## Maximum gap near the Fermi level and maximum atomic spin moment across point defects in crystals that contain oxygen

This screening covered 11 point defects in crystals that contain oxygen. Their maximum gap near the Fermi level and maximum atomic spin moment were computed with LDA in GPAW 26.7.0 and are collected in the table. The structures were not relaxed with the method used for these calculations. They come from an earlier relaxation with r2SCAN.

```
crystal    crystal structure                                      defect  max. gap near the Fermi level (eV)  max. spin moment of an atom (μB)
Tl2O                       –                                25% N, sheet                                 0.3                             0.238
Sr2ZrTiO6               I4/m                                     16.7% N                                 1.5                             0.255
BSbO4                    I-4                Sb vacancy, cell of 23 atoms                                 1.6                             0.683
ZrO2                  Pca2_1                                     12.5% N                                 2.2                             0.273
Mg4ZnCdO6               P2/m  Mg vacancy (site 2 of 2), cell of 23 atoms                                 2.3                             0.241
Li7NbO6                   R3           Nb interstitial, cell of 29 atoms                                 2.4                             0.569
GeO2                  P3_121                  Zn-doped, cell of 27 atoms                                 2.9                             0.285
Al2O3                   R-3c                   P-doped, cell of 40 atoms                                 2.9                             0.282
Rb2MoO4                 C2/m                  Cl-doped, cell of 28 atoms                                 3.3                             0.595
SiO2                P4_12_12                                    12.5% Sb                                 3.4                             0.192
K2MoO4                  C2/m                  Ba-doped, cell of 28 atoms                                 3.6                             0.500
```

At the two ends of the maximum atomic spin moment range stand the Sb vacancy in BSbO4, at the top with 0.683 μB, and SiO2 with 12.5% Sb, at the bottom with 0.192 μB. Knowing the maximum gap near the Fermi level of a crystal in this set tells us little about its maximum atomic spin moment.